We consider here 14 crystals that contain tantalum, whose effective electron mass and minimum direct gap were computed with mBJ in VASP 6.6.1 and are listed in the table that follows. All structures had been relaxed beforehand at the PBEsol level. The column giving the mean atomic mass is derived from the formula, not from the calculations.

| crystal | structure | electron mass (mₑ) | minimum direct gap (eV) | mean atomic mass (u) |
|---|---|---|---|---|
| Ta2O5 | Pmmn | 0.6 | 4.1 | 63.13 |
| Ta2O5 | C2/c | 2.4 | 4.6 | 63.13 |
| Ta2O5 | Pbam | 0.8 | 4.3 | 63.13 |
| TaInO4 | P2/c | 1.2 | 5.4 | 59.96 |
| LuScTa2O8 | P2 | 2.0 | 5.4 | 59.15 |
| TaNbAg2O6 | R-3 | 0.6 | 1.7 | 58.56 |
| LuTa2AlO8 | P2 | 2.2 | 5.2 | 57.65 |
| YTaO4 | I4_1/amd | 1.2 | 5.8 | 55.64 |
| TaSbO5 | P2/m | 0.5 | 2.6 | 54.67 |
| TaSbO5 | Cmcm | 0.5 | 3.6 | 54.67 |
| TaAlGe2O6 | Fm-3m | 0.3 | 2.9 | 44.92 |
| Sc3TaO7 | C222_1 | 1.7 | 4.7 | 38.89 |
| Li2TaNbO6 | P4/m | 0.6 | 3.4 | 38.37 |
| Li2TaNbO6 | R-3 | 0.8 | 4.0 | 38.37 |

Taken as a whole, the table shows the minimum direct gap increasing with the effective electron mass, albeit not in every case. The tendency does not hold for Ta2O5 (C2/c) and YTaO4. Although the effective electron mass of Ta2O5 (C2/c) is larger (2.4 mₑ as against 1.2 mₑ), its minimum direct gap of 4.6 eV is smaller than the 5.8 eV of YTaO4. The extremes of effective electron mass are found in Ta2O5 (C2/c) (2.4 mₑ) and TaAlGe2O6 (0.3 mₑ).